## Point defects in crystals that contain sulfur and their maximum gap near the Fermi level and maximum atomic spin moment

The table lists the maximum gap near the Fermi level and maximum atomic spin moment of 13 point defects in crystals that contain sulfur. All values were calculated with PBEsol in SIESTA. All structures were first relaxed with PBE.

| crystal | crystal structure | defect | max. gap near the Fermi level (eV) | max. spin moment of an atom (μB) |
|---|---|---|---|---|
| KCrP2S7 | C2 | S interstitial, cell of 34 atoms | 1.0 | 2.8 |
| ZnS | wurtzite | 12.5% Fe | 0.7 | 3.4 |
| MgCdS2 | P3m1 | Mg vacancy, cell of 35 atoms | 1.9 | 0.3 |
| MnGa2S4 | I-4 | 25% Zn | 0.6 | 4.2 |
| AlAgS2 | I-42d | Ag-on-Al antisite, cell of 32 atoms | 1.8 | 0.0 |
| BeSO4 | I-4 | Be vacancy, cell of 29 atoms | 6.2 | 0.3 |
| NbTl3Se2S2 | Fmm2 | S vacancy, cell of 31 atoms | 0.7 | 1.4 |
| CdS | wurtzite | Mn-doped, cell of 36 atoms | 0.9 | 4.5 |
| CaS | R-3m | P-doped, +1.2% biaxial strain in the (111) plane, cell of 32 atoms | 1.7 | 0.6 |
| Ga2In2SeS3 | Pm | Pb-doped, cell of 32 atoms | 0.9 | 0.2 |
| La3AgSiS7 | P6_3 | 3.57% P | 1.5 | 0.5 |
| MnCd2S3 | P3m1 | P-doped, cell of 24 atoms | 0.6 | 4.6 |
| Lu2CdS4 | spinel | Cd vacancy, cell of 27 atoms | 1.3 | 0.0 |

Crystals with a larger maximum gap near the Fermi level mostly have a smaller maximum atomic spin moment. Compare P-doped CaS and Pb-doped Ga2In2SeS3. The maximum gap near the Fermi level is 1.7 eV for P-doped CaS and 0.9 eV for Pb-doped Ga2In2SeS3. The maximum atomic spin moment of P-doped CaS, 0.6 μB, is nevertheless larger than that of Pb-doped Ga2In2SeS3, 0.2 μB. The Mg vacancy in MgCdS2 and the Cd vacancy in Lu2CdS4 likewise depart from the trend. Of the two, the Mg vacancy in MgCdS2 has the larger maximum gap near the Fermi level (1.9 eV and 1.3 eV). The maximum atomic spin moment of the Mg vacancy in MgCdS2 (0.3 μB) is nonetheless larger than that of the Cd vacancy in Lu2CdS4 (0.0 μB).